This data set holds 8 sulfur vacancies in crystals that contain sulfur with their maximum atomic spin moment and outward shift of the neighbours, all calculated with PBE+D3(BJ) using the unnamed plane-wave code.

| crystal | crystal structure | defect | max. spin moment of an atom (μB) | mean outward shift of neighbours (Å) |
|---|---|---|---|---|
| FeS | P4/nmm | S vacancy, cell of 31 atoms | 1.525 | −0.1 |
| NbVW2S8 | Pmm2 | S vacancy (site 3 of 4), cell of 23 atoms | 0.617 | 0.0 |
| VMoS4 | P-6m2 | S vacancy (next to 3 Mo), cell of 23 atoms | 0.626 | 0.0 |
| ScVSe2S2 | P3m1 | S vacancy (next to 3 Sc), cell of 23 atoms | 0.764 | 0.2 |
| NbVSnS6 | Cm | S vacancy (next to 2 Nb and 1 Sn), cell of 26 atoms | 0.918 | 0.3 |
| HfVS4 | C2/m | S vacancy (next to 2 Hf and 1 V), cell of 35 atoms | 1.267 | 0.3 |
| VSeS | P-6m2 | S vacancy (site 1 of 2), cell of 35 atoms | 0.700 | 0.4 |
| V2TeSeS2 | P3m1 | S vacancy (site 3 of 4), cell of 35 atoms | 0.757 | 1.0 |

In this set, the outward shift of the neighbours did not follow the maximum atomic spin moment in any clear way. The S vacancy in ScVSe2S2 and the S vacancy in V2TeSeS2 showed that a similar maximum atomic spin moment (0.764 μB against 0.757 μB) need not mean a similar outward shift of the neighbours: they had 0.2 Å and 1.0 Å.